Table of effective hole masses for crystals that contain aluminium

This entry gives the calculated effective hole masses for 15 crystals that contain aluminium, obtained with LDA in CP2K. The mean atomic mass listed here derives from the formula and needs no calculation.

```
crystal           mean atomic mass (u)  hole mass (mₑ)
AlGa2Sb3 (I-4m2)                 88.62             0.1
AlGa2Sb3 (Imm2)                  88.62             0.1
AlGa5As6 (P31m)                  68.76             0.1
AlGa4P5 (I-4m2)                  46.07             0.2
Al4As3P (Cc)                     45.46             0.3
Al5SbAs2P2 (R3m)                 46.85             0.3
Sc2AlGaSe6 (R3)                  66.04             0.3
Al4AsP3 (P3m1)                   34.47             0.4
AlGaIn3P5 (Cm)                   59.60             0.4
AlBN2 (Pca2_1)                   16.45             0.7
AlInCu2O4 (P2/m)                 41.61             1.1
Y2ScAlO6 (P-6m2)                 34.57             1.3
Al3BiO6 (R3)                     38.59             1.6
ZnAlInO4 (R3m)                   38.74             2.2
AlGaIn2O6 (Cm)                   42.23             2.6
```

Averaged over the 5 crystals that contain oxygen, the effective hole mass is 1.8 mₑ. The remaining crystals average 0.3 mₑ. In most pairs of crystals, the one with the larger effective hole mass has the lower mean atomic mass. Compared with Al4AsP3, AlGaIn2O6 has a larger effective hole mass (2.6 mₑ against 0.4 mₑ) and still a mean atomic mass that is higher (42.23 u against 34.47 u).